Listed are 14 crystals that contain germanium with their density and mean nearest-neighbour distance, as calculated by PBEsol in Quantum ESPRESSO 7.5. Mean atomic masses are given for reference and were obtained from the formulae, not from the calculations.

<table>
<tr><th>crystal</th><th>structure</th><th>mean atomic mass (u)</th><th>density (g/cm³)</th><th>mean nearest-neighbour distance (Å)</th></tr>
<tr><td>Hf3Rh3Si2Ge</td><td>P-6</td><td>108</td><td>11.514</td><td>2.5570</td></tr>
<tr><td>GeSn</td><td>P-6m2</td><td>96</td><td>5.577</td><td>2.5585</td></tr>
<tr><td>Ni3PtSi3Ge</td><td>Pm</td><td>66</td><td>8.481</td><td>2.3194</td></tr>
<tr><td>GeSnC2</td><td>P-4m2</td><td>54</td><td>6.469</td><td>2.0456</td></tr>
<tr><td>Cr6HgGe</td><td>Pm-3</td><td>73</td><td>9.728</td><td>2.2105</td></tr>
<tr><td>GeSn3</td><td>I-42d</td><td>107</td><td>7.229</td><td>2.8733</td></tr>
<tr><td>TiCo6Si3Ge3</td><td>P6mm</td><td>54</td><td>7.540</td><td>2.3554</td></tr>
<tr><td>ZrGe2</td><td>Cmcm</td><td>79</td><td>7.380</td><td>2.6726</td></tr>
<tr><td>GeSiC2</td><td>Cm</td><td>31</td><td>4.669</td><td>1.9040</td></tr>
<tr><td>Ni3RuSi3Ge</td><td>Pm</td><td>54</td><td>7.183</td><td>2.3197</td></tr>
<tr><td>Mg2GeSnO6</td><td>C2/m</td><td>34</td><td>5.545</td><td>1.9855</td></tr>
<tr><td>LaIr3SiGe</td><td>P-6m2</td><td>136</td><td>13.311</td><td>2.5924</td></tr>
<tr><td>GeC</td><td>wurtzite</td><td>42</td><td>5.920</td><td>1.9727</td></tr>
<tr><td>Mn2MoGeO7</td><td>Cm</td><td>35</td><td>4.605</td><td>1.8227</td></tr>
</table>

The mean nearest-neighbour distance is largest for GeSn3, with 2.8733 Å, and smallest for Mn2MoGeO7, with 1.8227 Å. Crystals with a higher mean atomic mass tend to have a larger mean nearest-neighbour distance as well, though not without exceptions. The tendency does not hold for Hf3Rh3Si2Ge compared with ZrGe2. With mean atomic mass values of 108 u and 79 u, their mean nearest-neighbour distances are 2.5570 Å and 2.6726 Å, so the mean nearest-neighbour distance of Hf3Rh3Si2Ge is smaller. For Cr6HgGe, a higher mean atomic mass is obtained than for TiCo6Si3Ge3 (73 u against 54 u). Even so, the mean nearest-neighbour distance of Cr6HgGe (2.2105 Å) is smaller than that of TiCo6Si3Ge3 (2.3554 Å), so this pair runs counter to the tendency as well.